For each of 12 crystals of two elements, the table gives volume per atom and minimum direct gap. The values come from calculations with PW91, carried out in SIESTA.

| crystal | structure | volume per atom (Å³) | minimum direct gap (eV) |
|---|---|---|---|
| Si3N4 | I-43d | 9.85 | 4.1 |
| MgSe | wurtzite | 27.39 | 2.6 |
| GeO2 | rutile | 9.99 | 0.6 |
| Au2O3 | Fdd2 | 13.80 | 0.9 |
| Mg3P2 | Pn-3m | 22.53 | 1.2 |
| SnO2 | P3_221 | 16.97 | 1.6 |
| LaI3 | P6_3/m | 39.59 | 2.3 |
| AgBr | rock salt | 24.98 | 2.6 |
| SiC | zinc blende | 10.67 | 4.5 |
| CrSi2 | P6_422 | 12.02 | 0.5 |
| Lu2O3 | Ia-3 | 14.28 | 3.6 |
| SiGe | wurtzite | 22.33 | 0.4 |

No clear relation between minimum direct gap and volume per atom is seen in this table. The largest volume per atom in the table belongs to LaI3 (39.59 Å³), the smallest volume per atom to Si3N4 (9.85 Å³).